Below are change in volume per atom, maximum gap near the Fermi level and substitution energy of 10 point defects in crystals that contain yttrium. None of the values is measured. They were computed in Quantum ESPRESSO with PBE.

| crystal | crystal structure | defect | change in volume (%) | max. gap near the Fermi level (eV) | substitution energy (eV) |
|---|---|---|---|---|---|
| Y3C2I | P-3m1 | N-doped, cell of 24 atoms | -1.219 | 0.33 | -2.476 |
| YScInN3 | Imm2 | Al-doped, cell of 30 atoms | -1.486 | 1.22 | -1.979 |
| YTaO4 | P2/c | Lu-doped, cell of 24 atoms | -0.805 | 4.18 | -0.095 |
| Y2O3 | Ia-3 | Sc-doped, cell of 40 atoms | -1.307 | 4.11 | 0.307 |
| Y3ScO6 | R3 | La-doped, cell of 30 atoms | 1.262 | 4.45 | 0.402 |
| YScAlN3 | P3m1 | S-doped, cell of 24 atoms | 4.465 | 0.39 | 0.872 |
| YScGaN3 | P3m1 | S-doped, −3% biaxial strain in the (0001) plane, cell of 24 atoms | 3.006 | 0.47 | 1.458 |
| LaY2ScO6 | R3 | Ca-doped, cell of 30 atoms | 0.417 | 4.28 | 3.733 |
| LaYAl2O6 | R32 | Ba-doped, cell of 40 atoms | 1.776 | 4.37 | 4.198 |
| YAl3N4 | C2/m | Cd-doped, cell of 32 atoms | 2.558 | 1.95 | 4.488 |

The trend is positive. A larger change in volume per atom usually comes with a higher substitution energy. S-doped YScAlN3 and Ba-doped LaYAl2O6 form an exception. S-doped YScAlN3 has a larger change in volume per atom (4.465 % against 1.776 %). Its substitution energy is lower all the same (0.872 eV against 4.198 eV).

All defects are in the neutral state. Energies are given for exchange of atoms with the pure elements.